Listed in the table are the transverse speed of sound, elastic constant C44 and lattice parameter a of 9 crystals of the CsCl type, computed with SevenNet-0 using the SevenNet code.

```
crystal  transverse speed of sound (km/s)  C44 (GPa)  a (Å)
LiGd                                 1.77      22.58  3.753
GdAg                                 1.24      17.10  3.683
YZn                                  1.91      20.06  3.581
InPd                                 1.02      24.37  3.309
ScCu                                 1.99      23.06  3.255
InRh                                 1.90      57.39  3.242
AlRh                                 2.58      66.04  3.004
AlCo                                 3.49     107.42  2.855
NiB                                  2.35      75.50  2.510
```

The lattice parameter a ranges from 2.510 Å for NiB up to 3.753 Å for LiGd. A larger lattice parameter a and a lower elastic constant C44 tend to go together in these crystals, even if not every crystal fits the pattern. One exception is worth pointing out: LiGd has a larger lattice parameter a than GdAg (3.753 Å against 3.683 Å), but its elastic constant C44 is higher, 22.58 GPa compared with 17.10 GPa.